# A table of computed maximum zone-centre phonon frequency without LO shift and volume per atom for crystals of three elements

This table gives computed maximum zone-centre phonon frequency without LO shift and volume per atom for 16 crystals of three elements. The calculations used PBE+D3(BJ) as implemented in VASP 6.6.1.

```json
[
  {"crystal": "Ga3InTe4 (P3m1)", "max. phonon at Γ, no LO shift (cm⁻¹)": 275.20, "volume per atom (Å³)": 31.1},
  {"crystal": "Ga2TeSe (P-3m1)", "max. phonon at Γ, no LO shift (cm⁻¹)": 289.36, "volume per atom (Å³)": 27.2},
  {"crystal": "Zn2AsBr (P3m1)", "max. phonon at Γ, no LO shift (cm⁻¹)": 257.55, "volume per atom (Å³)": 25.4},
  {"crystal": "HgSnSe2 (Cm)", "max. phonon at Γ, no LO shift (cm⁻¹)": 207.12, "volume per atom (Å³)": 26.3},
  {"crystal": "ZrHf2Se6 (P-31m)", "max. phonon at Γ, no LO shift (cm⁻¹)": 231.07, "volume per atom (Å³)": 24.3},
  {"crystal": "MgSn5O6 (Pmm2)", "max. phonon at Γ, no LO shift (cm⁻¹)": 603.58, "volume per atom (Å³)": 17.4},
  {"crystal": "W3MoS8 (R3m)", "max. phonon at Γ, no LO shift (cm⁻¹)": 443.65, "volume per atom (Å³)": 17.3},
  {"crystal": "ZnCdO2 (P3m1)", "max. phonon at Γ, no LO shift (cm⁻¹)": 528.54, "volume per atom (Å³)": 14.3},
  {"crystal": "MgHgI4 (P2_1/m)", "max. phonon at Γ, no LO shift (cm⁻¹)": 296.23, "volume per atom (Å³)": 39.7},
  {"crystal": "GaInTe2 (P-3m1)", "max. phonon at Γ, no LO shift (cm⁻¹)": 243.58, "volume per atom (Å³)": 32.6},
  {"crystal": "AlBiO3 (P4mm)", "max. phonon at Γ, no LO shift (cm⁻¹)": 674.07, "volume per atom (Å³)": 11.8},
  {"crystal": "NbGaS4 (P2/m)", "max. phonon at Γ, no LO shift (cm⁻¹)": 351.78, "volume per atom (Å³)": 19.4},
  {"crystal": "AsPO4 (Pnma)", "max. phonon at Γ, no LO shift (cm⁻¹)": 1198.83, "volume per atom (Å³)": 12.8},
  {"crystal": "AlBiO3 (R3c)", "max. phonon at Γ, no LO shift (cm⁻¹)": 720.14, "volume per atom (Å³)": 11.1},
  {"crystal": "ScAuCl4 (C2/m)", "max. phonon at Γ, no LO shift (cm⁻¹)": 313.45, "volume per atom (Å³)": 26.0},
  {"crystal": "AlPN2 (P-6m2)", "max. phonon at Γ, no LO shift (cm⁻¹)": 842.83, "volume per atom (Å³)": 12.2}
]
```

In most cases, the crystals with a higher maximum zone-centre phonon frequency without LO shift have a smaller volume per atom. The trend does not hold for MgHgI4 and ZrHf2Se6. MgHgI4 has a maximum zone-centre phonon frequency without LO shift of 296.23 cm⁻¹, which is higher than the 231.07 cm⁻¹ of ZrHf2Se6. Its volume per atom of 39.7 Å³ is still larger than the 24.3 Å³ of ZrHf2Se6. The volume per atom spans from 11.1 Å³ for AlBiO3 (R3c) to 39.7 Å³ for MgHgI4. We separate the 3 crystals that contain aluminium from the rest. Their mean volume per atom is 11.7 Å³, against 24.1 Å³ for the others.